**Change in volume per atom and distance to the site's neighbours across point defects in crystals that contain oxygen**

For 11 point defects in crystals that contain oxygen, PBEsol calculations in VASP yield the change in volume per atom and distance to the site's neighbours shown in the table.

| crystal | crystal structure | defect | change in volume (%) | mean distance to neighbours (Å) |
|---|---|---|---|---|
| BaSrTi2O6 | Cm | 16.7% P | 27.9 | 2.4582 |
| Mg4ZnO5 | C2/m | 20% F | 8.4 | 2.3375 |
| MgZn2CdO4 | R3m | 6.25% P | 2.7 | 2.3606 |
| NiWO4 | P2/c | Pt-doped, cell of 24 atoms | 1.9 | 2.0457 |
| PbTiO3 | Cmm2 | 25% In, −0.5% biaxial strain in the (110) plane | 1.6 | 2.1073 |
| ZnGaTlO4 | R3m | Fe-doped, cell of 28 atoms | 0.8 | 1.9450 |
| LiLa4AuO8 | Cmmm | Sr-doped, cell of 28 atoms | 0.7 | 2.4642 |
| MgZn4CdO6 | P3m1 | 16.7% N | -0.1 | 2.0001 |
| Zn3CdO4 | P3m1 | N-doped, cell of 32 atoms | -0.2 | 1.9451 |
| LaYNb2O8 | C2 | 12.5% H | -0.5 | 1.9057 |
| Ta2O5 | Cmmm | 25% W | -1.1 | 1.9507 |

Crystals with a larger change in volume per atom mostly have a larger distance to the site's neighbours as well. Mg4ZnO5 with 20% F and Sr-doped LiLa4AuO8 go the other way. Mg4ZnO5 with 20% F has the larger change in volume per atom, 8.4 % against 0.7 %, and still its distance to the site's neighbours is smaller, 2.3375 Å against 2.4642 Å.